What follows is a table of gap between filled and empty levels and maximum atomic spin moment for 10 point defects in crystals that contain selenium, all of it calculated with PBE+D3(BJ) in CP2K. I used crystal structures that had already been relaxed with PBE.

| crystal | crystal structure | defect | gap between filled and empty levels (eV) | max. spin moment of an atom (μB) |
|---|---|---|---|---|
| ZnCdTeSe | P3m1 | Cd-on-Te antisite, cell of 36 atoms | 0.000 | 0.00 |
| ZnCd5Se5S | P3m1 | Zn-on-Se antisite (site 2 of 5), cell of 36 atoms | 0.000 | 0.00 |
| GeSeS | – | S vacancy, sheet, cell of 35 atoms | 0.000 | 0.00 |
| Li8SeS3 | Pm-3m | Li-on-Se antisite, cell of 48 atoms | 0.000 | 0.29 |
| Ga2TeSe | – | Ga-on-Se antisite, sheet, cell of 36 atoms | 0.000 | 0.29 |
| Na2SeO4 | Fddd | Na interstitial, cell of 29 atoms | 0.623 | 0.33 |
| Al2SeS | – | P-doped, sheet, cell of 36 atoms | 0.426 | 0.56 |
| GeSe | – | Sb-doped, sheet, cell of 32 atoms | 0.493 | 0.60 |
| K2CdSiSe4 | I-4 | Bi-doped, cell of 32 atoms | 0.700 | 0.86 |
| La3CuGeSe7 | P6_3 | Ge-on-Se antisite (site 1 of 3), cell of 24 atoms | 0.300 | 1.26 |

I see a general tendency for the gap between filled and empty levels to be larger when the maximum atomic spin moment is larger. It is a tendency, not a law. The tendency does not hold for the Ge-on-Se antisite in La3CuGeSe7 compared with the Na interstitial in Na2SeO4. Although the maximum atomic spin moment of the Ge-on-Se antisite in La3CuGeSe7 is larger (1.26 μB against 0.33 μB), its gap between filled and empty levels, 0.300 eV, is smaller than the 0.623 eV of the Na interstitial in Na2SeO4. The 4 crystals that contain sulfur have a mean gap between filled and empty levels of 0.106 eV, the others one of 0.353 eV.